Calculated values of mean nearest-neighbour distance and minimum direct gap follow for 8 crystals of three elements. Method: SOGGA11. Program: VASP. The calculations do not give the mean atomic mass. The formula fixes it.

<table>
<tr><th>crystal</th><th>structure</th><th>mean atomic mass (u)</th><th>mean nearest-neighbour distance (Å)</th><th>minimum direct gap (eV)</th></tr>
<tr><td>ScAlN2</td><td>P4/nmm</td><td>25</td><td>2.0100</td><td>0.416</td></tr>
<tr><td>GaCuO2</td><td>R-3m</td><td>41</td><td>1.9194</td><td>1.641</td></tr>
<tr><td>AlGa3P4</td><td>Amm2</td><td>45</td><td>2.3606</td><td>1.036</td></tr>
<tr><td>Ga4AsP3</td><td>P-43m</td><td>56</td><td>2.3807</td><td>0.748</td></tr>
<tr><td>Hf3SnO8</td><td>P2</td><td>65</td><td>2.0638</td><td>4.166</td></tr>
<tr><td>Hf3SnS8</td><td>P2</td><td>76</td><td>2.5176</td><td>0.914</td></tr>
<tr><td>AlGa3Sb4</td><td>Amm2</td><td>90</td><td>2.6609</td><td>0.415</td></tr>
<tr><td>Sr2AuP</td><td>Heusler</td><td>101</td><td>3.3200</td><td>0.916</td></tr>
</table>

The mean nearest-neighbour distance ranges from 1.9194 Å for GaCuO2 to 3.3200 Å for Sr2AuP. The trend is positive. Crystals whose mean nearest-neighbour distance is larger usually show a higher mean atomic mass. An exception: ScAlN2 has a larger mean nearest-neighbour distance than GaCuO2 (2.0100 Å, 1.9194 Å), but a lower mean atomic mass (25 u, 41 u).